For 12 sheets that contain sulfur, the energy above the bulk, minimum direct gap and mean nearest-neighbour distance were calculated with LDA in CP2K. The results are listed in the table below.

| crystal | form | energy above the bulk (J/m²) | minimum direct gap (eV) | mean nearest-neighbour distance (Å) |
|---|---|---|---|---|
| Ga2SeS | single layer | 0.16 | 2.351 | 2.3759 |
| Al2SeS | 3 layers | 0.16 | 2.308 | 2.3622 |
| ZrPbS2F2 | single layer | 0.56 | 2.074 | 2.3822 |
| Mo2SeS3 | single layer | 0.33 | 1.779 | 2.4033 |
| AlBiS3 | single layer | 0.24 | 1.753 | 2.4044 |
| Sn2SeS3 | 2 layers | 0.22 | 1.056 | 2.5759 |
| ScGaS3 | single layer | 0.33 | 0.977 | 2.3120 |
| Sn3Se4S2 | single layer | 0.22 | 0.789 | 2.6164 |
| GaInS2 | 4 layers | 0.19 | 0.745 | 2.4128 |
| TiSn2Se2S4 | single layer | 0.23 | 0.560 | 2.4848 |
| Bi4Se5S | 2 layers | 0.28 | 0.495 | 2.8623 |
| Bi2Se2S | 3 layers | 0.27 | 0.337 | 2.8546 |

Knowing the minimum direct gap of a crystal in this table does not allow a useful estimate of its energy above the bulk. Averaged over the 8 crystals that contain selenium, the energy above the bulk is 0.23 J/m², compared with 0.33 J/m² for the rest.